## Computed values of basal-plane lattice thermal conductivity at 300 K, transverse speed of sound and longitudinal speed of sound for crystals of space group P-4m2

The table below lists the basal-plane lattice thermal conductivity at 300 K, transverse speed of sound and longitudinal speed of sound of 7 crystals of space group P-4m2, as calculated with r2SCAN in the unnamed code.

| crystal | basal-plane lattice thermal conductivity at 300 K (W/(m K)) | transverse speed of sound (km/s) | longitudinal speed of sound (km/s) |
|---|---|---|---|
| InCuSe2 | 8.2 | 2.026 | 4.045 |
| HgZnTe2 | 2.1 | 1.644 | 3.193 |
| ZnCdO2 | 19.7 | 2.002 | 5.052 |
| GaAlAs2 | 46.5 | 3.208 | 5.501 |
| CuInS2 | 10.5 | 2.393 | 4.826 |
| Al2GaInSb4 | 21.7 | 2.468 | 4.325 |
| Ga2SbP | 30.1 | 2.951 | 5.003 |

The extremes of the basal-plane lattice thermal conductivity at 300 K in this set are GaAlAs2, at 46.5 W/(m K), and HgZnTe2, at 2.1 W/(m K), the former being the highest and the latter the lowest. As a rule, those crystals whose transverse speed of sound is higher also have a basal-plane lattice thermal conductivity at 300 K that is higher. Not every crystal fits. InCuSe2 has a higher transverse speed of sound than ZnCdO2 (2.026 km/s against 2.002 km/s), but a lower basal-plane lattice thermal conductivity at 300 K (8.2 W/(m K) against 19.7 W/(m K)). For the 3 crystals that contain gallium, the basal-plane lattice thermal conductivity at 300 K averages 32.8 W/(m K). The other crystals have a mean value of 10.1 W/(m K).